For 6 crystals of space group R-3m, the isotopically pure lattice thermal conductivity at 300 K and volume per atom were calculated with PET-OMat-S in UPET 0.3.1, and the results are collected in the following table.

```
crystal  lattice thermal conductivity at 300 K, single isotopes (W/(m K))  volume per atom (Å³)
MgPbSe2                                                                 1                  25.4
NaInS2                                                                  2                  21.6
KScO2                                                                   7                  14.1
Mg2SeS                                                                  5                  19.3
BAs                                                                   181                  14.2
KYSe2                                                                   4                  29.6
```

The values of the volume per atom extend from 14.1 Å³, obtained for KScO2, up to 29.6 Å³, obtained for KYSe2. In general, a higher isotopically pure lattice thermal conductivity at 300 K is accompanied by a smaller volume per atom, although the relation is not strict.

An exception is provided by BAs and KScO2. The isotopically pure lattice thermal conductivity at 300 K is higher for BAs, at 181 W/(m K) compared with 7 W/(m K), yet the volume per atom of BAs is larger, at 14.2 Å³ compared with 14.1 Å³. The 3 crystals that contain selenium have a mean volume per atom of 24.8 Å³, while the mean for the remaining crystals is 16.6 Å³.